# Density, volume per atom and formation energy in crystals of space group I4/mmm

The density, volume per atom and formation energy of 13 crystals of space group I4/mmm follow. They were calculated with UPET 0.3.1, using PET-MAD-S 1.6.

| crystal | density (g/cm³) | volume per atom (Å³) | formation energy (eV/atom) |
|---|---|---|---|
| YAl8Cu4 | 4.78 | 14.9 | −0.34 |
| Hf2TiC3 | 10.33 | 11.8 | −1.06 |
| AgSn2 | 8.18 | 23.4 | 0.14 |
| Rb2CdCl4 | 3.20 | 31.5 | −1.91 |
| BaZn2P2 | 5.16 | 21.2 | −0.85 |
| Sr2CaMgF8 | 3.90 | 13.9 | −4.06 |
| LaAl8Cu4 | 5.03 | 15.5 | −0.33 |
| TiTa2C3 | 11.40 | 10.8 | −0.88 |
| ScAl8Cu4 | 4.53 | 14.5 | −0.30 |
| Cs2TeI4Cl2 | 4.26 | 42.1 | −1.25 |
| SrCa2F6 | 3.61 | 14.4 | −4.26 |
| Cs2PdI2Br4 | 4.74 | 36.8 | −1.25 |
| ZnAg3Pt4 | 15.44 | 15.7 | −0.12 |

The highest density belongs to ZnAg3Pt4, at 15.44 g/cm³. The lowest density belongs to Rb2CdCl4, at 3.20 g/cm³. As a rule, the formation energy is higher where the density is higher. The rule is not strict. An exception: Hf2TiC3 has a higher density than ScAl8Cu4 (10.33 g/cm³ against 4.53 g/cm³). Its formation energy is lower all the same (−1.06 eV/atom against −0.30 eV/atom). TiTa2C3 and LaAl8Cu4 form a further exception. With 11.40 g/cm³, TiTa2C3 has a higher density than LaAl8Cu4 with 5.03 g/cm³. But the formation energy of TiTa2C3 is lower: −0.88 eV/atom for TiTa2C3, −0.33 eV/atom for LaAl8Cu4. One element moves down its group in the series ScAl8Cu4 4.53 g/cm³, YAl8Cu4 4.78 g/cm³, LaAl8Cu4 5.03 g/cm³. The density increases at every step.